The following table holds calculated outward shift of the neighbours and maximum shift of a host atom for 14 point defects in crystals that contain silicon. We run all calculations with Tersoff in LAMMPS 22 Jul 2025.

```
crystal  crystal structure                                                                                         defect  mean outward shift of neighbours (Å)  max. shift of a host atom (Å)
SiGe11                  Cm                                            Si-on-Ge antisite (site 11 of 11), cell of 24 atoms                                 -0.03                           0.03
Si7Ge3                 R3m                                              Si-on-Ge antisite (site 3 of 3), cell of 30 atoms                                 -0.03                           0.04
Si3Ge                 P3m1                                              Si-on-Ge antisite (site 3 of 3), cell of 48 atoms                                 -0.03                           0.04
Si7Ge                   Cm                                                            Si-on-Ge antisite, cell of 32 atoms                                 -0.03                           0.04
SiC                 P6_3mc                                                      C vacancy (site 2 of 2), cell of 71 atoms                                  0.07                           0.08
SiGe3                 C2/m                                                     Ge vacancy (site 2 of 6), cell of 31 atoms                                  0.09                           0.13
SiGe                  Amm2  Ge vacancy (next to 2 Ge and 2 Si), −1.2% biaxial strain in the (100) plane, cell of 31 atoms                                  0.15                           0.17
Si4Ge                  R3m                                                     Si vacancy (site 1 of 8), cell of 39 atoms                                  0.18                           0.19
SiGe5                I-4m2                                                     Ge vacancy (site 3 of 3), cell of 29 atoms                                  0.15                           0.20
Si5Ge                 C2/m                                                     Si vacancy (site 1 of 3), cell of 35 atoms                                  0.21                           0.24
Si3C                 P-4m2                                                             Si-on-C antisite, cell of 32 atoms                                  0.35                           0.35
Si2Ge                 C2/m                            Ge vacancy, −3% biaxial strain in the (001) plane, cell of 35 atoms                                 -0.43                           0.58
SiO2                   I-4                                                      O vacancy (site 2 of 2), cell of 35 atoms                                 -0.32                           0.95
Si5Ge3                  Cm                                                     Ge vacancy (site 1 of 3), cell of 31 atoms                                 -0.67                           2.62
```

The maximum shift of a host atom ranges from 0.03 Å for the Si-on-Ge antisite in SiGe11 to 2.62 Å for the Ge vacancy in Si5Ge3. Across the table, maximum shift of a host atom and outward shift of the neighbours vary without a clear pattern between them.